For 7 crystals with the rutile structure that contain sulfur, the formation energy, lattice parameter c and density were calculated with PBEsol using VASP 6.6.1, and the results are given below. Values of mean atomic mass follow from each formula and are not outputs of the calculations.

```
crystal  formation energy (eV/atom)   c (Å)  density (g/cm³)  mean atomic mass (u)
SnS2                          -0.25  3.7771             4.35                    61
GeS2                          -0.06  3.4900             3.89                    46
TiS2                          -1.24  3.3367             3.28                    37
SiS2                          -0.41  3.3257             2.98                    31
NbS2                          -0.95  3.2896             4.40                    52
WS2                           -0.47  3.1675             7.63                    83
VS2                           -0.83  3.1262             3.82                    38
```

Of all entries, WS2 has the highest density, 7.63 g/cm³, and SiS2 the lowest, 2.98 g/cm³. Most crystals with a higher mean atomic mass also show a higher density, although the pattern is not strict. Compare SnS2 and NbS2: the mean atomic mass is 61 u for SnS2 and 52 u for NbS2, yet the density of SnS2, 4.35 g/cm³, is lower than that of NbS2, 4.40 g/cm³. Density follows from two quantities: the mean atomic mass and the volume per atom. Dividing the first, in u, by the second, in Å³, and multiplying by 1.6605 yields g/cm³. The series SiS2 2.98 g/cm³, GeS2 3.89 g/cm³, SnS2 4.35 g/cm³ changes only one element, down its group, and the density increases each time.